## Crystals of space group P-3m1, with calculated density, mean nearest-neighbour distance and formation energy

Each row holds one of 10 crystals of space group P-3m1. The columns give the density, mean nearest-neighbour distance and formation energy, calculated with OFR2 in VASP 6.6.1.

```
crystal      density (g/cm³)  mean nearest-neighbour distance (Å)  formation energy (eV/atom)
AlGaAg2O4                6.8                               1.9907                      -1.686
Ti3PO2                   5.0                               2.2030                      -1.888
Ti3AsO2                  5.9                               2.2127                      -1.796
Ba3CaRu2S9               4.6                               2.5504                      -1.193
Sr2CaS3                  3.4                               2.9185                      -2.308
Ba3CaRu2Se9              5.8                               2.6700                      -1.029
Sr2CaSe3                 4.4                               3.0301                      -2.181
Sr2CaTe3                 4.8                               3.2388                      -1.843
PdPtTe4                  9.2                               2.6986                      -0.392
Sr2CaO3                  4.6                               2.4945                      -2.873
```

The density mostly rises with the formation energy. Crystals with a higher formation energy usually show a higher density. Ba3CaRu2S9 and Ti3PO2 go against this tendency. Ba3CaRu2S9 has the higher formation energy of the two (-1.193 eV/atom against -1.888 eV/atom). Yet its density is lower (4.6 g/cm³ against 5.0 g/cm³).

Not every crystal listed here is known to be synthesizable. Some exist only as calculated structures.